This page collects calculated volume per atom, minimum optical phonon frequency and maximum zone-centre phonon frequency without LO shift for 10 crystals of three elements. The calculations used RPBE+D3 in GPAW.

| crystal | volume per atom (Å³) | min. optical phonon at Γ (cm⁻¹) | max. phonon at Γ, no LO shift (cm⁻¹) |
|---|---|---|---|
| Li2LaCd (Heusler) | 24.2 | 76.4 | 283 |
| Li2LaIn (Heusler) | 23.0 | 86.2 | 299 |
| Li2LaAl (Heusler) | 21.8 | 149.3 | 314 |
| GaAlAs2 (P-4m2) | 23.4 | 83.6 | 368 |
| Ga2SeS (P-3m1) | 24.0 | 22.1 | 337 |
| SiSnC2 (R3m) | 13.3 | 167.3 | 798 |
| Li2LaGa (Heusler) | 21.1 | 87.8 | 308 |
| GaInP2 (R3m) | 23.5 | 61.0 | 351 |
| In2SeS (P-3m1) | 28.7 | 22.2 | 267 |
| Al2PN (P3m1) | 15.2 | 143.1 | 640 |

The largest volume per atom in the table belongs to In2SeS, at 28.7 Å³. The smallest belongs to SiSnC2, at 13.3 Å³. In this table, the volume per atom tends to drop as the minimum optical phonon frequency rises. Li2LaCd and Ga2SeS go against this tendency. Li2LaCd has the higher minimum optical phonon frequency (76.4 cm⁻¹ against 22.1 cm⁻¹), but its volume per atom is larger (24.2 Å³ against 24.0 Å³). The series Li2LaAl 21.8 Å³, Li2LaGa 21.1 Å³, Li2LaIn 23.0 Å³ changes one element down a group. The volume per atom rises at some steps and falls at others. Among the entries, 3 contain indium. Their volume per atom averages 25.1 Å³, while the other crystals average 20.4 Å³.